Electron affinity, ionisation energy and minimum direct gap calculated for sheets that contain indium

Here we turn to 8 sheets that contain indium, whose electron affinity, ionisation energy and minimum direct gap were calculated with r2SCAN+rVV10. All calculations were made in VASP 6.6.1, and the table below sets out the results. All crystal structures were first relaxed with a different method, namely r2SCAN+D3(BJ), and then used in these calculations.

| crystal | form | electron affinity (eV) | ionisation energy (eV) | minimum direct gap (eV) |
|---|---|---|---|---|
| InSe | single layer | 3.6 | 5.67 | 2.40 |
| InTeI | 2 layers | 4.6 | 6.09 | 1.73 |
| In2SeS | 2 layers | 4.5 | 6.13 | 1.69 |
| InS | 3 layers | 4.6 | 6.24 | 1.65 |
| Ga5InTe6 | 2 layers | 3.9 | 5.15 | 1.62 |
| GaInSe2 | 2 layers | 4.2 | 5.74 | 1.59 |
| Ga2In4TeSe5 | single layer | 4.3 | 5.75 | 1.50 |
| In2TeSe | 2 layers | 4.2 | 5.56 | 1.35 |

Of all the crystals in the table, InS has the highest ionisation energy, 6.24 eV, and Ga5InTe6 the lowest, 5.15 eV. The ionisation energy tends to follow the electron affinity. Crystals whose electron affinity is larger mostly show a higher ionisation energy, though not in every case. Exceptions exist, and InTeI and In2SeS provide one. Although InTeI has the larger electron affinity of the two, 4.6 eV against 4.5 eV, its ionisation energy of 6.09 eV is lower than that of In2SeS, 6.13 eV. The 3 crystals that contain gallium have a mean ionisation energy of 5.55 eV, the others one of 5.94 eV.